We begin with a table of 11 elemental crystals, giving the density and transverse speed of sound of each as calculated with r2SCAN in the program VASP.

\begin{tabular}{lrrr}
\hline
crystal & structure & density (g/cm³) & transverse speed of sound (km/s) \\
\hline
Pb & hcp & 11.12 & 1.00 \\
Pb & diamond & 8.21 & 1.08 \\
Pd & hcp & 11.74 & 1.59 \\
Pm & fcc & 6.97 & 1.61 \\
Y & fcc & 4.45 & 1.98 \\
Sn & diamond & 5.57 & 2.13 \\
Ir & R-3m & 22.26 & 2.88 \\
Mg & fcc & 1.79 & 2.97 \\
Sc & hcp & 2.99 & 3.05 \\
Si & Cmcm & 2.15 & 4.95 \\
C & P6\_3/mmc & 3.52 & 12.51 \\
\hline
\end{tabular}

The density and the transverse speed of sound broadly move in opposite directions: the crystals with a higher density are, for the most part, those with a lower transverse speed of sound. This does not hold for every pair. Although the density of Ir (22.26 g/cm³) is higher than that of Pb (diamond) (8.21 g/cm³), the transverse speed of sound of Ir is higher: 2.88 km/s against 1.08 km/s. The highest density in the table belongs to Ir, at 22.26 g/cm³, and the lowest to Mg, at 1.79 g/cm³.